Crystals of space group F-43m, volume per atom and density

For 8 crystals of space group F-43m I ran PBEsol calculations in CP2K to get the volume per atom and density. The values are in the table. The mean atomic mass is not a result of the calculations. It follows from the formula.

| crystal | volume per atom (Å³) | density (g/cm³) | mean atomic mass (u) |
|---|---|---|---|
| Li2AgSn | 17.58 | 5.68 | 60.12 |
| BaSrVGaO6 | 11.98 | 6.12 | 44.16 |
| LiCoNiGe | 10.91 | 7.50 | 49.30 |
| Ta4InTe4Se4 | 26.05 | 8.16 | 128.07 |
| AlCoNiRu | 11.92 | 8.56 | 61.42 |
| CuAgPdGe | 14.85 | 9.80 | 87.62 |
| InCuAgPd | 15.91 | 10.25 | 98.16 |
| Ag2HgSn | 20.78 | 10.69 | 133.76 |

- Ta4InTe4Se4 has the largest volume per atom in the table (26.05 Å³), and LiCoNiGe has the smallest volume per atom (10.91 Å³).
- Crystals with a larger volume per atom mostly have a higher mean atomic mass as well, though not in every case.
- One exception is Li2AgSn: its volume per atom is larger than that of CuAgPdGe (17.58 Å³ against 14.85 Å³), yet its mean atomic mass is lower (60.12 u against 87.62 u).